Below are the product of resistivity and mean free path and volume per atom of 10 elemental crystals. All values were calculated with r2SCAN+rVV10 in VASP.

<table>
<tr><th>crystal</th><th>structure</th><th>resistivity × mean free path (×10⁻¹⁶ Ω m²)</th><th>volume per atom (Å³)</th></tr>
<tr><td>Be</td><td>hcp</td><td>18.82</td><td>7.91</td></tr>
<tr><td>W</td><td>bcc</td><td>8.60</td><td>15.67</td></tr>
<tr><td>Au</td><td>fcc</td><td>8.46</td><td>17.36</td></tr>
<tr><td>Fe</td><td>bcc</td><td>6.60</td><td>11.61</td></tr>
<tr><td>Al</td><td>fcc</td><td>5.37</td><td>15.82</td></tr>
<tr><td>Ta</td><td>bcc</td><td>4.31</td><td>18.00</td></tr>
<tr><td>Ir</td><td>fcc</td><td>3.73</td><td>14.22</td></tr>
<tr><td>V</td><td>bcc</td><td>3.53</td><td>13.21</td></tr>
<tr><td>Ru</td><td>fcc</td><td>3.51</td><td>13.49</td></tr>
<tr><td>Rh</td><td>fcc</td><td>3.23</td><td>13.66</td></tr>
</table>

For product of resistivity and mean free path, the extremes were Be at 18.82 ×10⁻¹⁶ Ω m² and Rh at 3.23 ×10⁻¹⁶ Ω m². In this set, the product of resistivity and mean free path did not follow the volume per atom in any recognisable pattern.